**Young's modulus and density in a set of crystals of space group Pmm2 that contain sulfur**

Below are the Young's modulus and density of 12 crystals of space group Pmm2 that contain sulfur. We calculated them with PBEsol, using VASP 6.6.1.

```
crystal      Young's modulus (GPa)  density (g/cm³)
Cd4TeS3                         45            5.198
Zn4Te3S                         67            5.495
LiScTeS                         78            4.044
AlCuSeS                         83            4.269
Cd3HgSe2S2                      44            5.918
NaYSO                           20            2.967
Cd4TeSeS2                       42            5.378
Mg2ZnHgTe3S                     41            5.165
Zn4TeSe2S                       75            5.254
MgCd3Te2SeS                     39            5.091
Mg3CdSeS3                       47            3.134
SnPbSeS                         63            6.834
```

The highest Young's modulus belongs to AlCuSeS, with 83 GPa. The lowest Young's modulus belongs to NaYSO, with 20 GPa. These crystals show no clear relation between Young's modulus and density. 5 crystals in the table contain cadmium. Their mean Young's modulus is 43 GPa. The rest average 61 GPa. These results say nothing about whether each crystal can actually be made. Some of them exist only on paper.